## Calculated maximum shift of a host atom and maximum gap near the Fermi level of point defects in crystals that contain silicon

Here we compare 14 point defects in crystals that contain silicon in terms of their maximum shift of a host atom and maximum gap near the Fermi level. The values were computed with LDA, using the unnamed plane-wave code.

| crystal | crystal structure | defect | max. shift of a host atom (Å) | max. gap near the Fermi level (eV) |
|---|---|---|---|---|
| Si11Sn | R3 | Li interstitial, cell of 49 atoms | 0.087 | 0.21 |
| Si7Ge8Sn | F-43m | Ge-on-Si antisite (site 1 of 2), cell of 32 atoms | 0.038 | 0.27 |
| SiGe3 | C2/m | Si-on-Ge antisite (site 1 of 3), cell of 32 atoms | 0.038 | 0.30 |
| Si2Ge | Cm | Ge-on-Si antisite (site 2 of 8), cell of 24 atoms | 0.033 | 0.36 |
| HfSi2GeSn2N8 | Pm | N vacancy (site 1 of 8), cell of 27 atoms | 0.291 | 0.94 |
| Si3Ge3N8 | Imm2 | N vacancy (site 2 of 4), cell of 27 atoms | 0.141 | 1.40 |
| SiSn3C4 | P-43m | Sn-on-Si antisite, cell of 32 atoms | 0.227 | 1.58 |
| Si3SnC4 | P-43m | Sn-on-Si antisite, cell of 64 atoms | 0.208 | 1.64 |
| SiGe2SnO8 | C2/m | O vacancy (next to 2 Ge and 1 Sn), cell of 35 atoms | 0.525 | 2.51 |
| Hf2SiSnO8 | I-4m2 | Hf vacancy (4-fold site), cell of 23 atoms | 0.263 | 2.83 |
| Si5GeN8 | I-4 | Ge-on-Si antisite (site 2 of 2), cell of 28 atoms | 0.090 | 3.66 |
| MgSiO3 | R-3 | O vacancy, cell of 39 atoms | 0.166 | 3.92 |
| Li2SiO3 | Cmc2_1 | O interstitial, cell of 49 atoms | 0.708 | 4.07 |
| SiO2 | P3_121 | O interstitial, cell of 28 atoms | 0.891 | 4.90 |

In this set, no crystal exceeds the O interstitial in SiO2 in maximum shift of a host atom (0.891 Å), and none falls below the Ge-on-Si antisite in Si2Ge (0.033 Å). There is a general tendency for the maximum shift of a host atom to be larger where the maximum gap near the Fermi level is larger.

One exception is the Ge-on-Si antisite in Si5GeN8: its maximum gap near the Fermi level of 3.66 eV is larger than that of the N vacancy in HfSi2GeSn2N8 (0.94 eV), but its maximum shift of a host atom, 0.090 Å, is smaller than the 0.291 Å of the N vacancy in HfSi2GeSn2N8. Another case is the Ge-on-Si antisite in Si2Ge compared with the Li interstitial in Si11Sn. Although the Ge-on-Si antisite in Si2Ge has a larger maximum gap near the Fermi level (0.36 eV versus 0.21 eV), its maximum shift of a host atom (0.033 Å) is smaller than that of the Li interstitial in Si11Sn (0.087 Å). The 5 crystals that contain oxygen have a mean maximum shift of a host atom of 0.511 Å, the others one of 0.128 Å.